Point defects in crystals that contain silicon: maximum atomic spin moment and density of states near the Fermi level

This entry collects the maximum atomic spin moment and density of states near the Fermi level of 9 point defects in crystals that contain silicon. All values come from PBE calculations run in VASP.

| crystal | crystal structure | defect | max. spin moment of an atom (μB) | DOS within 0.4 eV of the Fermi level (states/eV per atom) |
|---|---|---|---|---|
| V2Si3C5 | P3m1 | Sb-doped, cell of 40 atoms | 0.2 | 0.394 |
| ScNi2Si2 | I4/mmm | 10% Co | 0.4 | 0.660 |
| Ta2VSi3C6 | P3m1 | 4.17% N | 0.7 | 0.404 |
| TiNiSi2 | P4/mmm | Fe-doped, cell of 32 atoms | 1.0 | 0.546 |
| Si2GeC | R3m | V-doped, cell of 28 atoms | 2.0 | 0.267 |
| CoCu2SiS4 | I-42m | Si vacancy, cell of 31 atoms | 2.1 | 0.545 |
| CaMnSi | P4/nmm | Ga-doped, cell of 24 atoms | 2.3 | 0.750 |
| FeRu2Si | Heusler | Co-doped, cell of 32 atoms | 3.0 | 0.697 |
| BaSc4Si3 | P4/mmm | 25% Mn | 3.6 | 0.771 |

Sorting the table by density of states near the Fermi level shows the maximum atomic spin moment changing in the same direction in most cases, if not in all. Among the crystals that break the pattern are ScNi2Si2 with 10% Co and V-doped Si2GeC, where a higher density of states near the Fermi level for ScNi2Si2 with 10% Co (0.660 states/eV per atom against 0.267 states/eV per atom) goes with a smaller maximum atomic spin moment (0.4 μB against 2.0 μB). No crystal here exceeds BaSc4Si3 with 25% Mn in density of states near the Fermi level, and none falls below V-doped Si2GeC, whose value of 0.267 states/eV per atom compares with 0.771 states/eV per atom for BaSc4Si3 with 25% Mn. Taking only the 3 crystals that contain carbon, the density of states near the Fermi level averages 0.355 states/eV per atom, whereas the others average 0.661 states/eV per atom.